# Crystals of space group P6/mmm that contain palladium: calculated lattice parameter a, formation energy and density

Calculated values only: lattice parameter a, formation energy and density of 6 crystals of space group P6/mmm that contain palladium, obtained with MACE at the MACE-MPA-0 level.

\begin{tabular}{lrrr}
\hline
crystal & a (Å) & formation energy (eV/atom) & density (g/cm³) \\
\hline
LaPd2 & 4.5523 & -0.761 & 8.56 \\
ThPd2H2 & 4.6335 & -0.555 & 10.91 \\
LaPd5 & 5.4231 & -0.582 & 9.70 \\
SrPd5 & 5.4868 & -0.377 & 8.90 \\
CaZrPd6Si4 & 5.5088 & -0.652 & 7.32 \\
LaAl3Pd2 & 5.5869 & -0.843 & 6.29 \\
\hline
\end{tabular}

The lattice parameter a ranges from 4.5523 Å for LaPd2 to 5.5869 Å for LaAl3Pd2. Sorting by lattice parameter a puts the crystals roughly, but not strictly, in order of falling density. Compare LaPd5 with LaPd2. The lattice parameter a of LaPd5 is 5.4231 Å, that of LaPd2 4.5523 Å, and yet the density of LaPd5 (9.70 g/cm³) is higher than that of LaPd2 (8.56 g/cm³).